This page gives calculated effective hole mass and volume per atom for 8 crystals that contain manganese. The calculations were done in the unnamed plane-wave code at the HSE06 level.

| crystal | hole mass (mₑ) | volume per atom (Å³) |
|---|---|---|
| ZrMnIrGe (F-43m) | 0.3 | 14.792 |
| SrMnSO6 (P312) | 2.2 | 11.590 |
| Zr3Mn3Ir3SiGe2 (Imm2) | 0.3 | 14.609 |
| SrMnWO6 (P312) | 2.4 | 13.273 |
| SrMnTeO6 (P312) | 2.9 | 13.400 |
| Zr3Mn3Ir3Si2Ge (Imm2) | 0.3 | 14.431 |
| MnWO4 (P2/c) | 1.0 | 11.607 |
| ZrMnIrSi (F-43m) | 0.3 | 14.257 |

There is a rough trend that the effective hole mass is smaller where the volume per atom is larger. SrMnTeO6 and SrMnSO6 go the other way. Although the volume per atom of SrMnTeO6 (13.400 Å³) is larger than that of SrMnSO6 (11.590 Å³), the effective hole mass of SrMnTeO6 (2.9 mₑ) is larger than that of SrMnSO6 (2.2 mₑ). The mean effective hole mass is 2.5 mₑ for the 3 crystals that contain strontium and 0.4 mₑ for all other crystals in the table.